Computed values for crystals that contain aluminium: minimum direct gaps

Below, the minimum direct gaps of 14 crystals that contain aluminium are shown. These values were obtained from optB86b-vdW calculations in VASP. Before these calculations, the structures had been relaxed with r2SCAN. The mean atomic mass was not calculated here. It is given by the chemical formula alone.

\begin{tabular}{lrrr}
\hline
crystal & structure & minimum direct gap (eV) & mean atomic mass (u) \\
\hline
AlHO2 & Pmn2\_1 & 6.11 & 15 \\
Cs2KAlI6 & Fm-3m & 1.79 & 109 \\
ZrAl2O5 & Cmcm & 4.95 & 28 \\
ZnAlGaO4 & I-4 & 2.94 & 32 \\
ZnAlGaSe4 & I-4 & 1.93 & 68 \\
NaMgAlO3 & C2/c & 2.73 & 20 \\
Al2O3 & Cmcm & 4.79 & 20 \\
AlCuSe2 & I-42d & 1.02 & 62 \\
Sc3AlN4 & Pm & 1.64 & 27 \\
AlIn3N4 & Pm & 0.39 & 53 \\
AlN & wurtzite & 4.31 & 20 \\
AlInP2 & P-4m2 & 1.41 & 51 \\
Al4Br7 & R-3m & 2.46 & 61 \\
Al4C3 & R-3m & 2.04 & 21 \\
\hline
\end{tabular}

The minimum direct gap ranges from 0.39 eV for AlIn3N4 to 6.11 eV for AlHO2. In most cases, a higher mean atomic mass goes with a smaller minimum direct gap. Exceptions may occur. Against this tendency, the minimum direct gap of Cs2KAlI6 (1.79 eV) is larger than that of AlIn3N4 (0.39 eV), although Cs2KAlI6 has a higher mean atomic mass (109 u against 53 u). Of these crystals, 5 contain oxygen. Their mean minimum direct gap is 4.30 eV. For the others, it is 1.89 eV.